Here are 6 films with (010) faces. The columns show mean nearest-neighbour distance and surface energy. These are calculated values. The method is EAM, and the program is LAMMPS 22 Jul 2025.

```
crystal       crystal structure    film  mean nearest-neighbour distance (Å)  surface energy (J/m²)
WMo(010)                   Pmm2  20.0 Å                               2.7255                   2.39
WMo2(010)                  Fmmm   4.5 Å                               2.6892                   2.30
TaWMo(010)                 Fmm2   9.2 Å                               2.7360                   2.25
Ta2WMo2(010)                 Cm   4.5 Å                               2.7023                   2.18
TiAl4Cu(010)               Amm2   7.9 Å                               2.7481                   1.12
AgAu(010)                  Pmmn   6.1 Å                               2.7854                   1.02
```

The top value of the mean nearest-neighbour distance belongs to AgAu(010): 2.7854 Å. The bottom value belongs to WMo2(010): 2.6892 Å. The surface energy tends to go against the mean nearest-neighbour distance. Crystals whose mean nearest-neighbour distance is larger mostly have a surface energy that is lower. WMo(010) and WMo2(010) break this trend. WMo(010) has the larger mean nearest-neighbour distance of the two, 2.7255 Å against 2.6892 Å. Yet its surface energy is higher: 2.39 J/m² against 2.30 J/m².